This table reports calculated surface energy and mean nearest-neighbour distance for 15 films that contain silver. The calculations were made with SevenNet-0 in SevenNet.

```
crystal	crystal structure	film	surface energy (J/m²)	mean nearest-neighbour distance (Å)
CdAg(110)	CsCl type	9.4 Å	0.552	2.9863
Zr5HfAgAu2(100)	Fmm2	4.6 Å	1.369	2.9518
In2Ag(100)	I4/mcm	10.2 Å	0.403	2.9177
Mg2Ag(001)	I4/mmm	5.0 Å	0.502	2.9076
AgInTe2(110)	I-42d	6.8 Å	0.205	2.7695
Al5Ag2(11-20)	R-3m	7.2 Å	0.734	2.7427
LiAg(110)	CsCl type	8.9 Å	0.537	2.7087
In2NiAgPd(11-20)	P3m1	4.4 Å	0.789	2.6957
Cu2AgSn(010)	P2_1/m	9.0 Å	0.725	2.6862
Tl2Ag2AsCl(100)	Pmn2_1	4.6 Å	0.133	2.6675
SrAg2Si2(100)	I4/mmm	4.4 Å	0.735	2.5936
Cu3AgPt(11-20)	R3m	6.8 Å	1.372	2.5372
GaAgSe2(110)	I-42d	8.4 Å	0.244	2.4559
CoAgSi4(11-20)	R-3m	7.6 Å	0.745	2.2912
Ag2PdO2(010)	Immm	6.7 Å	0.551	2.1440
```

The mean nearest-neighbour distance is largest for CdAg(110) and smallest for Ag2PdO2(010), with values of 2.9863 Å and 2.1440 Å. I find no clear connection between the surface energy and the mean nearest-neighbour distance of these crystals. CdAg(110) and Ag2PdO2(010) are almost alike in surface energy, at 0.552 J/m² and 0.551 J/m², while their mean nearest-neighbour distance differs clearly, being 2.9863 Å for CdAg(110) and 2.1440 Å for Ag2PdO2(010).